Here are volume per atom and Debye temperature for 15 crystals that contain palladium. None of these are measured. They were calculated with PET-OMat-S in UPET.

```
crystal     structure  volume per atom (Å³)  elastic Debye temperature (K)
Mn6FePd          Pm-3                  11.6                         390.78
Pd5Pt3         I4/mmm                  15.3                         237.41
Fe2Pd3Pt3        P4mm                  14.8                         308.33
Ni3Pd            R-3m                  12.1                         416.90
CaPd4O8          R-3m                  14.5                         346.25
PdPtGe             Pm                  15.7                         222.04
MnFeCoPd         P4mm                  13.3                         344.21
FeCoNiPd         Pmmm                  12.3                         427.24
LaFePdGe2        F222                  19.1                         278.39
Pd4Ge2SnPb         Pm                  18.7                         231.52
Fe3NiPdPt        Pmm2                  13.0                         367.56
PdPtSn8          C222                  24.9                         180.70
FeCo2Pd          P4mm                  12.3                         390.98
Pd3PtGe4       Cmc2_1                  16.7                         277.85
Fe6CoPd          Amm2                  12.3                         419.63
```

The Debye temperature ranges from 180.70 K for PdPtSn8 to 427.24 K for FeCoNiPd. As a rule, a higher Debye temperature comes with a smaller volume per atom. The rule is not strict. The tendency does not hold for FeCoNiPd and Mn6FePd. The Debye temperature is 427.24 K for FeCoNiPd and 390.78 K for Mn6FePd. The volume per atom is 12.3 Å³ for FeCoNiPd and 11.6 Å³ for Mn6FePd, so larger for FeCoNiPd.

Not all of these crystals need to exist in practice. Calculations like these do not settle that, and some are only on paper.